This table lists 16 crystals that contain indium. For each one it gives the elastic constant C12 and estimated Vickers hardness. All values were calculated with PBEsol in the unnamed code.

```
crystal      structure  C12 (GPa)  estimated Vickers hardness (GPa)
Ga2In5N7           R3m        100                              8.90
GaIn6P7             R3         46                              5.21
GaIn5P6           P3m1         49                              5.09
AlInAsP           P3m1         49                              5.08
In3AsP2          I-4m2         29                              4.54
Ga2In5As7          R3m         39                              4.29
GaIn6As7            R3         39                              4.19
In3AsN2          I-4m2         79                              4.08
InAs       zinc blende         44                              4.01
AlInSbAs          P3m1         40                              3.98
In6BSb7             R3         32                              3.42
GaIn6Sb7            R3         30                              3.25
Ga2In5Sb7          R3m         31                              3.21
InSb       zinc blende         34                              3.14
AlIn6Sb7            R3         30                              3.11
GaIn5Sb6          P3m1         32                              3.10
```

Put the elastic constant C12 next to the estimated Vickers hardness. Mostly, when one goes up, so does the other. But look at InSb and In3AsP2. InSb has the higher elastic constant C12, 34 GPa against 29 GPa. Yet its estimated Vickers hardness is lower: 3.14 GPa against 4.54 GPa. Here's another one. In3AsN2 has the higher elastic constant C12, 79 GPa against 46 GPa for GaIn6P7. But its estimated Vickers hardness is lower: 4.08 GPa against 5.21 GPa. Look at GaIn6P7 46 GPa, GaIn6As7 39 GPa, GaIn6Sb7 30 GPa. One element walking down its group. The elastic constant C12 keeps going down. Which crystal has the highest elastic constant C12? That's Ga2In5N7, at 100 GPa. The lowest belongs to In3AsP2, at 29 GPa.